Surface energy and mean nearest-neighbour distance for a set of films with (10-10) faces that contain selenium

This table holds calculated surface energy and mean nearest-neighbour distance for 13 films with (10-10) faces that contain selenium. The calculations were done in UPET 0.3.1 at the PET-OMat-S level.

| crystal | crystal structure | film | surface energy (J/m²) | mean nearest-neighbour distance (Å) |
|---|---|---|---|---|
| Zn2SeS(10-10) | P6_3mc | 13.4 Å | 0.398 | 2.35 |
| ZnSe(10-10) | P6_3mc | 3.5 Å | 0.234 | 2.40 |
| NiSe(10-10) | NiAs type | 6.3 Å | 0.396 | 2.44 |
| TiSe(10-10) | NiAs type | 8.7 Å | 0.645 | 2.52 |
| CdSe(10-10) | wurtzite | 3.8 Å | 0.202 | 2.61 |
| MnCrSe2(10-10) | P-3m1 | 13.2 Å | 0.413 | 2.62 |
| CdPbSeS(10-10) | P6_3mc | 7.1 Å | 0.096 | 2.67 |
| Pb6SeS5(10-10) | P-3m1 | 3.6 Å | 0.361 | 2.67 |
| Pb4SeS3(10-10) | R-3m | 3.6 Å | 0.362 | 2.69 |
| CdPbSe2(10-10) | P6_3mc | 7.3 Å | 0.094 | 2.73 |
| Sr4Se3S(10-10) | R-3m | 3.8 Å | 0.708 | 2.84 |
| SnPb2Te2Se(10-10) | P-3m1 | 7.8 Å | 0.285 | 2.98 |
| Pb3Te2Se(10-10) | P-3m1 | 15.8 Å | 0.284 | 3.04 |

The mean nearest-neighbour distance does not follow the surface energy in any clear way here. Of the crystals in the table, Pb3Te2Se(10-10) has the largest mean nearest-neighbour distance (3.04 Å) and Zn2SeS(10-10) the smallest (2.35 Å).